**Table of layer spacing and minimum direct gap for sheets that contain phosphorus**

The calculations used r2SCAN+D3(BJ) as implemented in the unnamed code. They were carried out for 6 sheets that contain phosphorus. The table gives the resulting layer spacing and minimum direct gap.

```
crystal        form  layer spacing (Å)  minimum direct gap (eV)
TiPBr      3 layers              6.085                     0.47
Ge3As2P    2 layers              6.787                     1.35
ZrTiP2Cl2  3 layers              6.005                     0.88
MgPSe3     3 layers              6.712                     2.44
Sn2AsPCl2  2 layers              6.538                     0.69
AgBiP2Se6  3 layers              6.673                     1.86
```

- Sorted by layer spacing, the table starts with ZrTiP2Cl2 at 6.005 Å. It ends with Ge3As2P at 6.787 Å.
- In most pairs of crystals, the one with the larger layer spacing also has the larger minimum direct gap.
- TiPBr does not fit this pattern when set beside ZrTiP2Cl2. Its layer spacing is larger, 6.085 Å against 6.005 Å. Its minimum direct gap is smaller, 0.47 eV against 0.88 eV.